## Band gap and ionisation energy calculated for films with (11-20) faces that contain arsenic

The table gives the band gap and ionisation energy calculated for 13 films with (11-20) faces that contain arsenic. The calculations were performed with VASP at the HSE06 level. Prior to these calculations, all structures were relaxed at the PBE level.

```
crystal              crystal structure                    film  band gap (eV)  ionisation energy (eV)
Ga2In2SbAsN2(11-20)                  –  7 Å, Sb at the surface           0.46                   4.778
AlGa2SbAs2(11-20)                 P3m1                   6.3 Å           0.86                   5.413
K4BeAsP(11-20)                     R3m                   5.7 Å           0.93                   2.207
BeSnAs2(11-20)                     R3m                   8.0 Å           0.93                   5.261
Al5B5Sb2As8(11-20)                   –  9 Å, Sb at the surface           1.03                   5.161
AlIn2SbAs2(11-20)                 P3m1                   6.6 Å           1.04                   5.405
GaInAsP(11-20)                     R3m                   6.2 Å           1.05                   5.493
AlBAs2(11-20)                        –  9 Å, As at the surface           1.07                   5.355
In2SbAs(11-20)                    P3m1                   6.8 Å           1.33                   5.375
Cd2AsBr(11-20)                    P3m1                   9.0 Å           1.52                   5.536
AlB2AsP2(11-20)                   P3m1                   3.5 Å           2.23                   6.048
Al2BAs3(11-20)                    P3m1                   3.8 Å           2.31                   5.940
Al5As4P(11-20)                     R3m                   4.0 Å           2.71                   6.192
```

The highest ionisation energy in the table is found for Al5As4P(11-20) (6.192 eV), and the lowest for K4BeAsP(11-20) (2.207 eV). Crystals with a higher ionisation energy tend to have a larger band gap as well.

Contrary to this tendency, AlGa2SbAs2(11-20) has a higher ionisation energy than Al5B5Sb2As8(11-20) (5.413 eV against 5.161 eV), while its band gap is smaller (0.86 eV against 1.03 eV). The 7 crystals that contain aluminium have a mean ionisation energy of 5.645 eV, compared with 4.775 eV for the others.